**Computed minimum direct gaps of crystals of two elements**

This table gives the minimum direct gaps of 15 crystals of two elements. The values come from r2SCAN+D3(BJ) calculations run in VASP. The crystal structures had been relaxed with PBE before these calculations. The mean atomic mass was taken from the formula, not from the calculations.

| crystal | structure | minimum direct gap (eV) | mean atomic mass (u) |
|---|---|---|---|
| In2O3 | Pnma | 0.5 | 55.5 |
| InP | wurtzite | 0.9 | 72.9 |
| Li3Bi | P6_3/mmc | 1.3 | 57.4 |
| In2O3 | Pbcn | 1.3 | 55.5 |
| In2O3 | R-3c | 1.6 | 55.5 |
| Ba2S3 | I4_1md | 1.9 | 74.2 |
| Si2C3 | I-4m2 | 1.9 | 18.4 |
| GeSe2 | I-42d | 2.1 | 76.9 |
| Ge3N4 | Fd-3m | 2.3 | 39.1 |
| BAs | zinc blende | 3.4 | 42.9 |
| Li2Te | antifluorite | 3.8 | 47.2 |
| Lu2O3 | P-3m1 | 4.8 | 79.6 |
| Lu2O3 | R-3c | 5.2 | 79.6 |
| SiO2 | C2/c | 6.2 | 20.0 |
| SiO2 | P6_222 | 6.3 | 20.0 |

The largest value of the minimum direct gap is 6.3 eV, for SiO2 (P6_222). The smallest is 0.5 eV, for In2O3 (Pnma). In this table, the mean atomic mass does not follow the minimum direct gap in any clear way.